### Crystals of space group Cm: bulk modulus, Debye temperature and maximum zone-centre phonon frequency without LO shift

Below you will find 18 crystals of space group Cm, together with their bulk modulus, Debye temperature and maximum zone-centre phonon frequency without LO shift. These numbers were calculated using UPET and PET-MAD-S 1.6.

| crystal | bulk modulus (GPa) | elastic Debye temperature (K) | max. phonon at Γ, no LO shift (cm⁻¹) |
|---|---|---|---|
| Hg4TeSe3 | 43.2 | 121.39 | 170.3 |
| Sn2Bi2Te5 | 28.6 | 144.30 | 125.2 |
| BaMgBr2F2 | 37.6 | 229.15 | 474.4 |
| Zn2CdHgS4 | 63.5 | 235.22 | 326.5 |
| ZrSnSe2S2 | 39.6 | 249.72 | 320.7 |
| TaNb5Bi6 | 122.7 | 275.04 | 227.0 |
| In8AsP7 | 63.4 | 275.20 | 326.3 |
| Zn3CdSeS3 | 67.0 | 284.66 | 327.8 |
| TaNb5Sb6 | 114.5 | 285.22 | 238.0 |
| Mg2ZnCdS4 | 62.5 | 302.43 | 357.4 |
| Si3Ge4Sn3 | 60.8 | 303.05 | 376.3 |
| ZrSi3Ge4 | 79.5 | 383.51 | 401.5 |
| Al3GaIn2P6 | 75.2 | 397.55 | 429.5 |
| Si2Ge2SnC | 92.1 | 406.84 | 714.2 |
| Al8GaInP10 | 78.0 | 482.10 | 463.5 |
| Si11Ge | 85.6 | 555.08 | 506.1 |
| TiNbCN | 252.7 | 730.53 | 643.7 |
| HfTi5C3N3 | 259.2 | 778.86 | 712.6 |

The highest maximum zone-centre phonon frequency without LO shift in this table is that of Si2Ge2SnC, 714.2 cm⁻¹, while the lowest is that of Sn2Bi2Te5, 125.2 cm⁻¹. The Debye temperature and the maximum zone-centre phonon frequency without LO shift tend to rise together in this table, although not without exception. Compare TaNb5Sb6 with BaMgBr2F2. Although TaNb5Sb6 has the higher Debye temperature of the two (285.22 K and 229.15 K), its maximum zone-centre phonon frequency without LO shift of 238.0 cm⁻¹ is lower than the 474.4 cm⁻¹ of BaMgBr2F2.